Ionisation energy, minimum direct gap and electron affinity of films with (110) faces

The following table gives calculated values of ionisation energy, minimum direct gap and electron affinity for 11 films with (110) faces. All calculations used PBE and were run in GPAW 26.7.0.

| crystal | crystal structure | film | ionisation energy (eV) | minimum direct gap (eV) | electron affinity (eV) |
|---|---|---|---|---|---|
| PbSnS2(110) | Pmc2_1 | 5.9 Å | 4.4 | 1.187 | 3.241 |
| AlN(110) | rock salt | 10.1 Å | 4.6 | 1.038 | 3.523 |
| SiGe(110) | Imm2 | 6.9 Å, H-capped | 4.7 | 1.951 | 3.484 |
| GaAs(110) | – | 8 Å, As at the surface | 4.9 | 1.158 | 3.894 |
| CsI(110) | – | 10 Å, Cs at the surface | 4.9 | 3.272 | 1.635 |
| SiC(110) | zinc blende | 4.6 Å, H-capped | 5.2 | 2.856 | 2.525 |
| NaBr(110) | rock salt | 6.4 Å | 5.8 | 3.386 | 2.417 |
| ZnO(110) | zinc blende | 8.2 Å | 6.0 | 1.230 | 4.735 |
| KNa2Cl3(110) | – | 8 Å, Na at the surface | 6.0 | 3.423 | 2.627 |
| InAgS2(110) | I-42d | 4.2 Å | 6.1 | 2.101 | 4.113 |
| LiCl(110) | rock salt | 7.2 Å | 6.9 | 5.162 | 1.711 |

Crystals with a larger minimum direct gap tend to have a higher ionisation energy as well. Compare CsI(110) and ZnO(110): the minimum direct gap is 3.272 eV for CsI(110) and 1.230 eV for ZnO(110), so CsI(110) has the larger minimum direct gap. Its ionisation energy, however, is lower: 4.9 eV against 6.0 eV. The ionisation energy ranges from 4.4 eV for PbSnS2(110) to 6.9 eV for LiCl(110).